Computed lattice parameter a and density for a set of crystals of space group P6_3/mcm that contain silicon

Calculations with PET-OMat-S in UPET provide the lattice parameter a and density of 9 crystals of space group P6_3/mcm that contain silicon, which are set out in the table below. Unlike the other columns, the mean atomic mass is not calculated but simply follows from the formula of each crystal.

```
crystal  a (Å)  density (g/cm³)  mean atomic mass (u)
Ta5Si3    7.55             12.7                   124
Ru5Si3    6.89              9.1                    74
Mo5Si3    7.30              8.0                    71
Nb5Si3    7.58              6.9                    69
Fe5Si3    6.69              6.7                    45
Mn5Si3    6.79              6.4                    45
V5Si3     7.12              5.3                    42
Ti5Si3    7.47              4.3                    40
Sc5Si3    7.89              3.3                    39
```

The largest lattice parameter a in the table is found for Sc5Si3, namely 7.89 Å, and the smallest for Fe5Si3, namely 6.69 Å. The density offers little guidance as to the lattice parameter a here, since the two show no clear connection across the table. Along V5Si3 7.12 Å, Nb5Si3 7.58 Å, Ta5Si3 7.55 Å, where the changing element moves down its group, the lattice parameter a goes up at some steps and down at others.